Using GPAW 26.7.0 with PBEsol+D3(BJ), we calculated the volume per atom, band gap and density of 9 crystals that contain bismuth. The table summarises these values.

| crystal | structure | volume per atom (Å³) | band gap (eV) | density (g/cm³) |
|---|---|---|---|---|
| LuBi | rock salt | 27.569 | 0.000 | 11.56 |
| Ga3BiSbP | P3m1 | 25.890 | 0.000 | 6.10 |
| BiSb | R3m | 30.393 | 0.000 | 9.03 |
| NaBiF6 | R-3 | 15.120 | 3.218 | 4.75 |
| Cs2AgBiBr6 | Fm-3m | 33.702 | 0.996 | 5.23 |
| Al3Bi2As | P3m1 | 27.823 | 0.000 | 5.71 |
| B6Bi | R-3m | 10.395 | 0.877 | 6.25 |
| GaBi | zinc blende | 30.524 | 0.000 | 7.58 |
| CaMg2Bi2 | P-3m1 | 28.036 | 0.585 | 6.00 |

The largest volume per atom in the table belongs to Cs2AgBiBr6 (33.702 Å³). The smallest volume per atom belongs to B6Bi (10.395 Å³). For this set of crystals, the band gap and the volume per atom vary without any clear link between them.